Values of maximum gap near the Fermi level and defect formation energy in point defects in crystals that contain germanium

The table lists the maximum gap near the Fermi level and defect formation energy of 8 point defects in crystals that contain germanium, calculated with rVV10 in VASP 6.6.1.

```
crystal,crystal structure,defect,max. gap near the Fermi level (eV),defect formation energy (eV)
GeSnO4,P-3m1,"Ge vacancy, cell of 23 atoms",0.96,9.0
Ge4Se3S,Pm,"Ge vacancy (site 4 of 4), cell of 31 atoms",0.93,1.7
GeSe,Pnma,"Se vacancy, +2% biaxial strain in the (100) plane, cell of 31 atoms",0.56,2.2
Ge2SnPbSe4,Pm,"Ge vacancy (site 1 of 2), cell of 31 atoms",0.47,1.5
ScGe2SbTe5,P3m1,"O interstitial, cell of 37 atoms",0.46,-2.2
GeBi2Te4,R-3m,"Bi-on-Te antisite (3-fold site), cell of 28 atoms",0.40,0.7
Ge3SnTeSe3,Pm,"Sn vacancy, cell of 31 atoms",0.38,1.5
GeBi2Sb2Te7,P3m1,"Ge-on-Bi antisite (site 1 of 2), cell of 36 atoms",0.22,0.5
```

Where the maximum gap near the Fermi level is larger, the defect formation energy is usually higher too. One departure from the trend concerns the O interstitial in ScGe2SbTe5 and the Sn vacancy in Ge3SnTeSe3. The maximum gap near the Fermi level is 0.46 eV for the O interstitial in ScGe2SbTe5 and 0.38 eV for the Sn vacancy in Ge3SnTeSe3, while the defect formation energy is -2.2 eV and 1.5 eV respectively, so the defect formation energy of the O interstitial in ScGe2SbTe5 is lower. A mean maximum gap near the Fermi level of 0.36 eV applies to the 4 crystals that contain tellurium, while the rest average 0.73 eV. Of all entries, the largest maximum gap near the Fermi level belongs to the Ge vacancy in GeSnO4 (0.96 eV) and the smallest maximum gap near the Fermi level to the Ge-on-Bi antisite in GeBi2Sb2Te7 (0.22 eV).

The defects are neutral, and their energies refer to atoms exchanged with the pure elements.